The table lists the density of states near the Fermi level and maximum atomic spin moment of 9 point defects in crystals that contain nickel, calculated with vdW-DF-cx in SIESTA 5.4.2. All calculations start from structures relaxed with PBEsol.

| crystal | crystal structure | defect | DOS within 0.4 eV of the Fermi level (states/eV per atom) | max. spin moment of an atom (μB) |
|---|---|---|---|---|
| HfTi2NiSi4 | Pm | 25% Mn | 0.57 | 1.85 |
| HfCoNiSi2 | C2/m | Co-on-Hf antisite, cell of 30 atoms | 0.66 | 0.35 |
| MnNiP | P-62m | 11.1% Se | 0.68 | 2.33 |
| MnFe2Ni6Pt3 | Pmm2 | 16.7% Li | 0.81 | 3.46 |
| Fe3CoNi8 | Pmmm | 6.25% Al | 0.86 | 2.86 |
| TaNi5 | F-43m | Fe-doped, cell of 24 atoms | 0.94 | 2.54 |
| Fe7Co4Ni3 | P4/mmm | 14.3% Zn | 0.96 | 2.73 |
| Fe2Ni3Pt3 | P4mm | 16.7% Au | 0.98 | 3.12 |
| Fe4Ni7Pt5 | Cmm2 | 20% Ir | 0.99 | 3.06 |

The maximum atomic spin moment ranges from 0.35 μB for the Co-on-Hf antisite in HfCoNiSi2 to 3.46 μB for MnFe2Ni6Pt3 with 16.7% Li. As a tendency, the density of states near the Fermi level is higher for the crystals with a larger maximum atomic spin moment.

MnFe2Ni6Pt3 with 16.7% Li does not follow this tendency: its maximum atomic spin moment is larger than that of Fe7Co4Ni3 with 14.3% Zn (3.46 μB compared with 2.73 μB), yet its density of states near the Fermi level is lower (0.81 states/eV per atom compared with 0.96 states/eV per atom). The mean maximum atomic spin moment is 3.05 μB for the 5 crystals that contain iron and 1.77 μB for all others.